### Table of density and volume per atom for crystals of three elements

Values of density and volume per atom for 10 crystals of three elements are given below. They were computed with UPET 0.3.1 using PET-OMAD-S. The column for mean atomic mass is computed from the formula alone.

```
crystal           density (g/cm³)  mean atomic mass (u)  volume per atom (Å³)
TaNbN2 (Pmma)              12.005                    75                  10.4
CdAs2O6 (P-31m)             5.832                    40                  11.3
Ni8Si7Ge (Cm)               6.396                    46                  12.0
Zr2CN (P4/mmm)              7.076                    52                  12.2
HfGe5N8 (Pm)                5.935                    47                  13.1
HfVRe (Imma)               14.111                   139                  16.3
Li2BrCl (P4/mmm)            2.965                    32                  18.1
Ba2Si3Ge (Imm2)             4.716                    72                  25.3
MgGeSb2 (P3m1)              4.482                    85                  31.5
Cs2RbCl3 (P-3m1)            3.922                    76                  32.3
```

The data show a general tendency for density to fall as volume per atom rises. One exception: volume per atom is 16.3 Å³ for HfVRe and 11.3 Å³ for CdAs2O6, while density is 14.111 g/cm³ for HfVRe and 5.832 g/cm³ for CdAs2O6, so the density of HfVRe is higher despite its larger volume per atom. The higher density of HfVRe relative to CdAs2O6, despite a larger volume per atom, follows from its heavier atoms (139 u against 40 u on average). A further exception is MgGeSb2, which has the larger volume per atom (31.5 Å³ against 18.1 Å³ for Li2BrCl), yet its density is higher than that of Li2BrCl (4.482 g/cm³ against 2.965 g/cm³). Mean atomic mass: 85 u for MgGeSb2, 32 u for Li2BrCl. This difference outweighs the larger volume per atom of MgGeSb2, which is therefore the denser crystal.